### Computed values: volume per atom, effective electron mass, reflectance at 589 nm and median optical transition energy of crystals that contain indium

The table lists 11 crystals that contain indium with their volume per atom, effective electron mass, reflectance at 589 nm and median optical transition energy. All values were calculated with r2SCAN in VASP.

```
crystal            volume per atom (Å³)  electron mass (mₑ)  reflectance at 589 nm (%)  median optical transition energy (eV)
ScInC3N6 (Cm)                    11.559                1.20                       18.7                                    6.4
In12FeOs3 (Amm2)                 22.323                0.86                       46.3                                    2.8
In3Os (P4_2/mnm)                 22.803                0.58                       44.8                                    3.1
ScInAg2S4 (P2/m)                 23.188                0.36                       24.9                                    5.2
Ga3InS6 (P1)                     22.876                0.26                       20.1                                    6.3
GaIn3S6 (P1)                     25.709                0.24                       19.8                                    6.1
InGaZnO4 (R3m)                   11.726                0.22                       11.9                                    9.3
Sc2In2As3F3 (C2)                 21.951                0.22                       37.1                                    3.0
In2O3 (R-3c)                     12.815                0.19                       14.6                                    8.3
GaInCu2S4 (I-42m)                19.827                0.13                       25.4                                    5.2
AlGa4In3As8 (Pm)                 24.831                0.04                       34.5                                    4.0
```

The reflectance at 589 nm ranges from 11.9 % for InGaZnO4 to 46.3 % for In12FeOs3. Compare the reflectance at 589 nm with the median optical transition energy. In most cases the crystal whose reflectance at 589 nm is higher has the lower median optical transition energy. In3Os is an exception. Its reflectance at 589 nm is higher than that of Sc2In2As3F3 (44.8 % against 37.1 %). Yet its median optical transition energy is higher: 3.1 eV against 3.0 eV.